## Bismuth-doped crystals, calculated change in volume per atom and distance to the site's neighbours

The following table contains calculated change in volume per atom and distance to the site's neighbours for 9 bismuth-doped crystals. The calculations used PBEsol as implemented in VASP 6.6.1.

```
crystal       crystal structure                      defect  change in volume (%)  mean distance to neighbours (Å)
GeO2                   P4_2/mnm  Bi-doped, cell of 24 atoms                  7.84                             2.13
NbSiC2                      R3m  Bi-doped, cell of 28 atoms                  4.45                             2.36
Na2TiMoO6                    R3  Bi-doped, cell of 40 atoms                  3.19                             2.16
Zn4SeS3                    Pmm2  Bi-doped, cell of 32 atoms                  2.08                             2.61
Si5Ge6Sn                   P3m1  Bi-doped, cell of 48 atoms                  2.01                             2.70
Sr2ZrTiO6                  I4/m  Bi-doped, cell of 40 atoms                  1.56                             2.18
SiSn                        R3m  Bi-doped, cell of 32 atoms                  0.74                             2.87
AuSb2                      Pa-3  Bi-doped, cell of 24 atoms                  0.67                             2.88
Cd3Hg2Te3Se2                R3m  Bi-doped, cell of 30 atoms                  0.26                             2.81
```

Crystals with a larger distance to the site's neighbours generally have a smaller change in volume per atom. Although Bi-doped Zn4SeS3 has a larger distance to the site's neighbours than Bi-doped Sr2ZrTiO6 (2.61 Å and 2.18 Å), its change in volume per atom of 2.08 % is larger than the 1.56 % of Bi-doped Sr2ZrTiO6.

The mean distance to the site's neighbours is 2.16 Å for the 3 crystals that contain oxygen and 2.71 Å for the rest. Bi-doped AuSb2 has the largest distance to the site's neighbours in the table, 2.88 Å. The smallest value, 2.13 Å, belongs to Bi-doped GeO2.